We calculated the band gap, ionisation energy and electron affinity of 7 films that contain germanium with PBEsol, using VASP 6.6.1. The table shows the results.

| crystal | crystal structure | film | band gap (eV) | ionisation energy (eV) | electron affinity (eV) |
|---|---|---|---|---|---|
| Si3Ge(11-20) | R3m | 5.8 Å, H-capped | 1.4 | 4.75 | 3.4 |
| Si5Ge(100) | I-4m2 | 7.8 Å, H-capped | 1.1 | 4.67 | 3.6 |
| SiGe(100) | I-4m2 | 3.9 Å, H-capped | 1.9 | 4.94 | 3.0 |
| Ge3Sn(010) | P2_1/m | 4.1 Å, H-capped | 2.4 | 5.34 | 2.9 |
| Si3Ge2Sn(010) | Imm2 | 8.1 Å, H-capped | 0.8 | 4.40 | 3.6 |
| Ge5Sn(100) | I-4m2 | 6.2 Å, H-capped | 0.8 | 4.47 | 3.6 |
| SiGe4Sn(100) | Imm2 | 4.1 Å, H-capped | 1.4 | 4.85 | 3.4 |

The band gap and the ionisation energy tend to rise together: a larger band gap usually goes with a higher ionisation energy.